For 10 crystals that contain chlorine, the maximum zone-centre phonon frequency without LO shift, minimum optical phonon frequency, density and mean nearest-neighbour distance given in the table were obtained from MACE-MPA-0+D3(BJ) calculations performed with MACE.

| crystal | structure | max. phonon at Γ, no LO shift (cm⁻¹) | min. optical phonon at Γ (cm⁻¹) | density (g/cm³) | mean nearest-neighbour distance (Å) |
|---|---|---|---|---|---|
| K2BrCl | R-3m | 149.9 | 84 | 2.42 | 3.188 |
| La2GeCl2 | R-3m | 213.9 | 67 | 4.77 | 2.964 |
| Na5Br2Cl3 | C2/m | 186.6 | 74 | 2.70 | 2.799 |
| MgCl2 | R-3m | 325.4 | 155 | 2.41 | 2.504 |
| MgZnCl4 | P2/m | 315.1 | 86 | 2.93 | 2.483 |
| GaCuCl4 | C2/m | 275.0 | 42 | 3.40 | 2.402 |
| AuCl | P4_2/ncm | 330.9 | 28 | 7.55 | 2.338 |
| CuCl | wurtzite | 266.2 | 29 | 4.36 | 2.285 |
| TiHgCl2O2 | Pmm2 | 470.0 | -181 | 5.18 | 2.182 |
| TiCdCl2O2 | Pmm2 | 496.6 | -113 | 3.94 | 2.167 |

In general, a higher maximum zone-centre phonon frequency without LO shift goes along with a smaller mean nearest-neighbour distance in this set. This trend does not hold for every pair, however. Of MgCl2 and CuCl, MgCl2 has the higher maximum zone-centre phonon frequency without LO shift (325.4 cm⁻¹ against 266.2 cm⁻¹), yet its mean nearest-neighbour distance (2.504 Å) is larger than that of CuCl (2.285 Å). The mean nearest-neighbour distance ranges from 2.167 Å for TiCdCl2O2 to 3.188 Å for K2BrCl. The table gives phonon frequencies, and any entry with a negative sign should be read as an imaginary frequency. Such a frequency shows that the structure, as given, is not stable.